For 12 crystals that contain magnesium, effective hole mass and band gap were calculated with LDA in VASP and are tabulated below. The underlying crystal structures were obtained by relaxation with r2SCAN. Mean atomic masses derive from the chemical formulas, not from the calculations.

| crystal | structure | mean atomic mass (u) | hole mass (mₑ) | band gap (eV) |
|---|---|---|---|---|
| MgInAsSe | R3m | 73.3 | 0.11 | 0.429 |
| MgCd7Se8 | P3m1 | 90.2 | 0.18 | 0.500 |
| MgZn2Te2Se | Cm | 81.5 | 0.27 | 0.795 |
| Mg2GeSnAs2P2 | C2 | 56.5 | 0.21 | 0.951 |
| CaMg2ZnCd2Se6 | Cm | 71.1 | 0.42 | 1.299 |
| MgCdSi2P4 | I-4 | 39.6 | 0.34 | 1.364 |
| MgCdSeS | Pmm2 | 61.9 | 0.37 | 1.424 |
| CaMgAlAgS4 | I-4 | 40.9 | 1.82 | 2.013 |
| Mg8Te7Se | Pmm2 | 72.9 | 0.41 | 2.020 |
| Mg6Se5S | P-62m | 47.7 | 0.42 | 2.320 |
| Mg6SeS5 | P-62m | 32.1 | 0.53 | 3.023 |
| Ba2MgGe2O7 | P-42_1m | 46.4 | 7.51 | 3.635 |

Effective hole mass and band gap tend to increase together across the table. Counter to this, the band gap of CaMg2ZnCd2Se6 (1.299 eV) is smaller than that of MgCdSeS (1.424 eV), although CaMg2ZnCd2Se6 has the larger effective hole mass (0.42 mₑ against 0.37 mₑ).

The effective hole mass is largest for Ba2MgGe2O7, at 7.51 mₑ, and smallest for MgInAsSe, at 0.11 mₑ. The mean effective hole mass is 0.34 mₑ for the 8 crystals that contain selenium and 2.47 mₑ for all others.